Table of maximum shift of a host atom and defect formation energy for point defects in crystals that contain zinc

For 10 point defects in crystals that contain zinc, the maximum shift of a host atom and defect formation energy were calculated with MACE-MPA-0 using MACE 0.3.16, and the results are collected in the table below.

```
crystal,crystal structure,defect,max. shift of a host atom (Å),defect formation energy (eV)
MgZnAl4O8,F-43m,"Zn-on-Al antisite, cell of 28 atoms",0.2,5.6
InGaZnO4,R3m,"O vacancy (next to 3 In and 1 Zn), cell of 27 atoms",0.3,4.6
Zn4CdO5,Cm,"O vacancy (site 4 of 5), cell of 29 atoms",0.2,4.3
Mg7ZnO8,C2/m,"O interstitial, cell of 33 atoms",0.6,2.2
MgZn2SeS2,P3m1,"Mg interstitial, cell of 25 atoms",2.6,1.5
MnZnNi6,P4/mmm,"Ni vacancy (site 1 of 2), cell of 31 atoms",0.1,1.5
TiZn2Ni2Au,P4mm,"B interstitial, cell of 25 atoms",0.3,0.5
MgZnCdO3,Imm2,"H interstitial, cell of 31 atoms",0.3,0.2
ZnSe,I-4m2,"O interstitial, +1.2% biaxial strain in the (001) plane, cell of 33 atoms",0.7,0.0
ScZnInO4,R3m,"Sc-on-In antisite, cell of 28 atoms",0.1,-4.5
```

Within this set, knowing the defect formation energy of a crystal says little about its maximum shift of a host atom. The mean maximum shift of a host atom is 0.3 Å among the 6 crystals that contain oxygen and 0.9 Å among the rest. The defects are neutral, and their energies are for atoms exchanged with the pure elements.